Calculations with MACE-MPA-0 in MACE 0.3.16 supply the mean nearest-neighbour distance and density of 13 crystals of space group I4_1/amd, which the following table sets side by side.

\begin{tabular}{lrr}
\hline
crystal & mean nearest-neighbour distance (Å) & density (g/cm³) \\
\hline
CaCrO4 & 1.79 & 3.00 \\
ScVO4 & 1.81 & 3.61 \\
BiVO4 & 1.86 & 6.05 \\
LiCoF4 & 1.86 & 3.14 \\
LiCrF4 & 1.88 & 3.23 \\
DyNbO4 & 1.94 & 5.85 \\
V2N & 1.98 & 6.02 \\
LiLuO2 & 2.20 & 7.51 \\
CoNiSi4 & 2.33 & 4.84 \\
LiZn & 2.67 & 4.09 \\
ThGa2 & 2.72 & 9.19 \\
TaW & 2.81 & 17.82 \\
AlAg & 2.82 & 6.70 \\
\hline
\end{tabular}

No crystal here has a mean nearest-neighbour distance above that of AlAg, 2.82 Å, and none falls below that of CaCrO4, 1.79 Å. Where the mean nearest-neighbour distance is larger, the density tends to be higher too. With a mean nearest-neighbour distance of 2.67 Å, LiZn outranks BiVO4 at 1.86 Å. Its density, however, comes out lower: 4.09 g/cm³ for LiZn against 6.05 g/cm³ for BiVO4. A further counterexample comes from CoNiSi4 and V2N. CoNiSi4 carries the larger mean nearest-neighbour distance (2.33 Å against 1.98 Å), and still its density comes out lower, at 4.84 g/cm³ compared with 6.02 g/cm³ for V2N. The mean nearest-neighbour distance barely separates TaW (2.81 Å) from AlAg (2.82 Å). The density does, with 17.82 g/cm³ against 6.70 g/cm³.